This table lists the outward shift of the neighbours and defect formation energy of 13 point defects in crystals that contain copper. We calculate all values with PBE in the unnamed plane-wave code.

```
crystal      crystal structure                                                defect  mean outward shift of neighbours (Å)  defect formation energy (eV)
CuAsH2O4                Pna2_1             H vacancy (site 1 of 2), cell of 31 atoms                                 0.321                           0.8
CuAu6                     R-3m                          Cu vacancy, cell of 27 atoms                                -0.018                           0.6
CoCuSi4                   R-3m    Cu-on-Si antisite (10-fold site), cell of 24 atoms                                -0.016                           0.4
GaInCuO4                   R3m                          In vacancy, cell of 27 atoms                                 0.211                           5.3
SrCaCu10                P6/mmm     Ca-on-Cu antisite (site 1 of 3), cell of 36 atoms                                 0.153                           1.5
Al2CuAuO4                P-6m2   O vacancy (next to 3 Al and 1 Cu), cell of 31 atoms                                -0.088                           5.3
Ca3Cu2Cl2O4             I4/mmm                           O vacancy, cell of 43 atoms                                -0.095                           2.4
Ni3Cu2AgSn2               Cmmm            Sn vacancy (site 1 of 2), cell of 31 atoms                                -0.096                           1.8
Cu3Se2                 P-42_1m            Cu vacancy (7-fold site), cell of 29 atoms                                -0.057                           0.4
CaLaCu4Ge4                C2/m            Cu vacancy (site 2 of 2), cell of 29 atoms                                -0.087                           0.8
ZnCdCu2F8                 Cccm            Cu vacancy (site 1 of 2), cell of 23 atoms                                 0.258                           4.3
MnCuAs                    Pnma                   As-on-Cu antisite, cell of 24 atoms                                -0.013                           0.8
Al3NiCu2                  P2/m  Al vacancy (next to 4 Cu and 4 Ni), cell of 23 atoms                                -0.035                           1.4
```

The outward shift of the neighbours varies without any clear dependence on the defect formation energy.

Neutral defects only: the energies count atoms as exchanged with the pure elements.